### Calculated Young's modulus, band gap and Debye temperature of crystals that contain yttrium

Listed below are 7 crystals that contain yttrium and their Young's modulus, band gap and Debye temperature, each computed in SIESTA with WC.

<table>
<tr><th>crystal</th><th>structure</th><th>Young's modulus (GPa)</th><th>band gap (eV)</th><th>elastic Debye temperature (K)</th></tr>
<tr><td>Y2GaN3</td><td>I4/mmm</td><td>261.74</td><td>0.596</td><td>584.6</td></tr>
<tr><td>YIn2N3</td><td>P-3m1</td><td>246.16</td><td>0.797</td><td>503.9</td></tr>
<tr><td>NaYS2</td><td>R-3m</td><td>78.46</td><td>2.113</td><td>365.7</td></tr>
<tr><td>Li2LuYF8</td><td>I-4</td><td>73.46</td><td>7.565</td><td>340.9</td></tr>
<tr><td>RbYS2</td><td>R-3m</td><td>72.33</td><td>2.121</td><td>309.6</td></tr>
<tr><td>Y2ZnRh</td><td>P4/mmm</td><td>88.93</td><td>0.000</td><td>266.2</td></tr>
<tr><td>YAg</td><td>CsCl type</td><td>86.13</td><td>0.000</td><td>250.6</td></tr>
</table>

When the crystals are compared in pairs, the one with the higher Young's modulus usually has the smaller band gap. This does not hold for YIn2N3 compared with YAg. With a higher Young's modulus, 246.16 GPa versus 86.13 GPa, YIn2N3 nonetheless has a larger band gap, 0.797 eV versus 0.000 eV. A comparison of Li2LuYF8 and RbYS2 shows that a similar Young's modulus (73.46 GPa, 72.33 GPa) does not imply a similar band gap (7.565 eV, 2.121 eV).

It should be kept in mind that WC usually underestimates band gaps relative to measured values.